# Computed mean nearest-neighbour distance and formation energy for crystals of space group P4/nmm

For 12 crystals of space group P4/nmm, the mean nearest-neighbour distance and formation energy were calculated with SevenNet-0+D3(BJ) using SevenNet, and the results are collected below. The mean atomic mass is not a calculated result but follows from the chemical formula.

| crystal | mean nearest-neighbour distance (Å) | formation energy (eV/atom) | mean atomic mass (u) |
|---|---|---|---|
| SrZnAsF | 2.52 | -1.9224 | 62 |
| NbPO5 | 1.61 | -2.4684 | 29 |
| RbLiS | 2.77 | -1.3289 | 41 |
| BaSrZrHfO6 | 2.24 | -3.4177 | 59 |
| ZrSO | 2.38 | -2.6055 | 46 |
| BaSnF4 | 2.34 | -3.1287 | 55 |
| SrZnSbF | 2.63 | -1.7991 | 73 |
| LaTeF | 2.81 | -2.7755 | 95 |
| CaPbF4 | 2.30 | -2.9612 | 54 |
| CsRbS | 3.27 | -1.0690 | 83 |
| RbKS | 3.17 | -1.1540 | 52 |
| BaSrZrSnO6 | 2.24 | -2.8722 | 53 |

CsRbS has the highest formation energy (-1.0690 eV/atom) and BaSrZrHfO6 the lowest formation energy (-3.4177 eV/atom). In most cases, the larger the mean nearest-neighbour distance, the higher the formation energy.

The trend does not hold for BaSnF4 and NbPO5, among others: BaSnF4 has the larger mean nearest-neighbour distance of the two (2.34 Å against 1.61 Å) but a lower formation energy (-3.1287 eV/atom against -2.4684 eV/atom). RbLiS and LaTeF have nearly the same mean nearest-neighbour distance, 2.77 Å and 2.81 Å, but their formation energy differs clearly, -1.3289 eV/atom against -2.7755 eV/atom.